Crystals of space group R3m that contain carbon and their computed lattice parameter a, elastic constant C33 and shear modulus

For 9 crystals of space group R3m that contain carbon I ran SevenNet-0 calculations in SevenNet. The table shows the resulting lattice parameter a, elastic constant C33 and shear modulus.

```
crystal          a (Å)  C33 (GPa)  shear modulus (GPa)
Al2TeC          3.5628       29.0                18.67
LaLuCO          3.5261      173.2                36.00
Si3PbC4         2.8365      196.7                62.26
Si3C            3.3500      209.4                44.74
TiMoCN          3.0274      311.1                58.49
SiSnC2          3.3719      347.2                89.85
Hf3TiC3N        3.2268      391.0               131.55
ZrHfTa2Nb2V2C8  3.1627      396.4               108.60
Si6GeC7         3.1196      406.4               118.03
```

I see a tendency for a higher shear modulus to come with a higher elastic constant C33, with a few entries that don't follow it. One case that doesn't fit is Si3PbC4 compared with Si3C. The shear modulus of Si3PbC4 is 62.26 GPa and that of Si3C is 44.74 GPa, but the elastic constant C33 of Si3PbC4 (196.7 GPa) is lower than the 209.4 GPa of Si3C. The shear modulus ranges from 18.67 GPa for Al2TeC up to 131.55 GPa for Hf3TiC3N.